## A table of crystals of space group Pm with their minimum direct gaps

The table covers 11 crystals of space group Pm. Its columns give the minimum direct gaps, computed with PBE+D3(BJ) in GPAW. Mean atomic mass comes from the chemical formula alone. No calculation was needed for it.

| crystal | mean atomic mass (u) | minimum direct gap (eV) |
|---|---|---|
| CrMoSO5 | 32.50 | 1.23 |
| Al4SbAsP2 | 45.82 | 0.61 |
| Hf4SeS7 | 84.78 | 0.78 |
| Zr3HfSe6S2 | 82.51 | 0.27 |
| In8Te2Se5S | 100.04 | 0.28 |
| Al8Te2Se5S | 56.12 | 0.99 |
| HfSeS | 96.51 | 0.39 |
| BiSb3Te4Se2 | 124.26 | 0.18 |
| Ga8Te2Se5S | 77.49 | 0.59 |
| ZrHfSe3S3 | 75.35 | 0.42 |
| ZrTiS6 | 41.43 | 0.64 |

The largest minimum direct gap belongs to CrMoSO5, with 1.23 eV. The smallest minimum direct gap belongs to BiSb3Te4Se2, with 0.18 eV. Here minimum direct gap and mean atomic mass mostly move in opposite directions. A larger minimum direct gap usually comes with a lower mean atomic mass. Hf4SeS7 is an exception. Its minimum direct gap is larger than that of ZrHfSe3S3 (0.78 eV against 0.42 eV). Yet its mean atomic mass is higher: 84.78 u against 75.35 u. For the 8 crystals that contain selenium, the minimum direct gap averages 0.49 eV. For all the others it averages 0.83 eV.